# Crystals of space group Cm: calculated band gap and volume per atom

Calculated band gap and volume per atom are given below for 8 crystals of space group Cm. All values were obtained with PBEsol using VASP 6.6.1.

```
crystal        band gap (eV)  volume per atom (Å³)
AlIn5Sb6               0.000                 33.67
In4Sb2AsP              0.000                 30.48
GePb4C                 0.000                 28.61
MnHgS2                 0.469                 22.51
In2B3Sb3As2            0.000                 20.34
YAl2InN4               1.466                 13.43
MgZrAl4N6              3.296                 11.49
HfGa4Si2GeO14          2.879                 11.47
```

- Crystals with a larger band gap generally have a smaller volume per atom, though not without exception.
- The tendency does not hold for MnHgS2 and In2B3Sb3As2. Although MnHgS2 has a larger band gap (0.469 eV, against 0.000 eV for In2B3Sb3As2), its volume per atom of 22.51 Å³ is larger than the 20.34 Å³ of In2B3Sb3As2.
- Splitting the table, the 3 crystals that contain antimony give a mean band gap of 0.000 eV, while the others give 1.622 eV.